**Table of outward shift of the neighbours, maximum shift of a host atom and defect formation energy for point defects in crystals that contain cadmium**

MACE 0.3.16 calculations at the MACE-MPA-0 level gave the outward shift of the neighbours, maximum shift of a host atom and defect formation energy of the 19 point defects in crystals that contain cadmium listed here.

<table>
<tr><th>crystal</th><th>crystal structure</th><th>defect</th><th>mean outward shift of neighbours (Å)</th><th>max. shift of a host atom (Å)</th><th>defect formation energy (eV)</th></tr>
<tr><td>In2CdSe4</td><td>P-42m</td><td>In vacancy, cell of 27 atoms</td><td>-0.8</td><td>1.09</td><td>2.695</td></tr>
<tr><td>Mg2CdPI2Cl</td><td>P4/mmm</td><td>P-on-I antisite, cell of 28 atoms</td><td>-0.4</td><td>0.40</td><td>1.989</td></tr>
<tr><td>Zn2CdHgS4</td><td>P3m1</td><td>S vacancy (next to 3 Hg and 1 Zn), +2.4% biaxial strain in the (0001) plane, cell of 31 atoms</td><td>-0.3</td><td>0.62</td><td>1.454</td></tr>
<tr><td>ZnCdTe2</td><td>P3m1</td><td>Te vacancy (next to 3 Cd and 1 Zn), cell of 35 atoms</td><td>-0.3</td><td>0.79</td><td>2.158</td></tr>
<tr><td>Zn2Cd5Se6S</td><td>R3m</td><td>Cd vacancy (site 5 of 5), cell of 41 atoms</td><td>-0.2</td><td>0.27</td><td>2.416</td></tr>
<tr><td>Zn2BeCd3S6</td><td>P3m1</td><td>Zn-on-Cd antisite (site 2 of 3), cell of 36 atoms</td><td>-0.2</td><td>0.47</td><td>-0.481</td></tr>
<tr><td>CdTe</td><td>wurtzite</td><td>Cd vacancy, cell of 35 atoms</td><td>-0.2</td><td>0.17</td><td>1.417</td></tr>
<tr><td>Cd4Hg2Te5S</td><td>P3m1</td><td>Cd vacancy (site 4 of 4), cell of 35 atoms</td><td>-0.2</td><td>1.28</td><td>1.774</td></tr>
<tr><td>Cd5Te2SeS2</td><td>R3m</td><td>Se-on-Te antisite (site 1 of 2), cell of 30 atoms</td><td>-0.1</td><td>0.15</td><td>-0.398</td></tr>
<tr><td>ZnCdO2</td><td>P3m1</td><td>O vacancy (next to 1 Cd and 3 Zn), cell of 31 atoms</td><td>-0.1</td><td>0.52</td><td>3.711</td></tr>
<tr><td>MgAl4CdO8</td><td>F-43m</td><td>O vacancy (next to 3 Al and 1 Mg), cell of 27 atoms</td><td>-0.1</td><td>0.18</td><td>7.840</td></tr>
<tr><td>MgCd</td><td>P3m1</td><td>Cd vacancy (site 3 of 3), cell of 23 atoms</td><td>0.0</td><td>0.07</td><td>0.510</td></tr>
<tr><td>Cd2SnS3</td><td>P-3m1</td><td>S vacancy (next to 3 Cd and 3 Sn), cell of 23 atoms</td><td>0.0</td><td>0.38</td><td>1.474</td></tr>
<tr><td>ZrCdN2</td><td>R-3m</td><td>Cd vacancy, cell of 27 atoms</td><td>0.1</td><td>0.10</td><td>0.794</td></tr>
<tr><td>Mg3CdO4</td><td>Pm</td><td>Cd vacancy, cell of 31 atoms</td><td>0.1</td><td>0.31</td><td>3.538</td></tr>
<tr><td>LiCdPtSn</td><td>F-43m</td><td>Sn-on-Pt antisite, cell of 32 atoms</td><td>0.1</td><td>0.34</td><td>2.345</td></tr>
<tr><td>ZnCd5O6</td><td>P-3m1</td><td>Cd vacancy (site 1 of 3), cell of 35 atoms</td><td>0.2</td><td>0.17</td><td>3.020</td></tr>
<tr><td>AlInCdO4</td><td>R3m</td><td>O vacancy (site 3 of 4), cell of 27 atoms</td><td>0.2</td><td>0.20</td><td>5.259</td></tr>
<tr><td>BaCd2SeC</td><td>P3m1</td><td>Cd vacancy (3-fold site), −1% biaxial strain in the (0001) plane, cell of 29 atoms</td><td>0.3</td><td>0.32</td><td>0.346</td></tr>
</table>

- The defect formation energy ranges from -0.481 eV for the Zn-on-Cd antisite in Zn2BeCd3S6 to 7.840 eV for the O vacancy in MgAl4CdO8.
- The maximum shift of a host atom does not follow the defect formation energy in any clear way here.
- Mean defect formation energy: 4.674 eV for the 5 crystals that contain oxygen, 1.321 eV for the rest.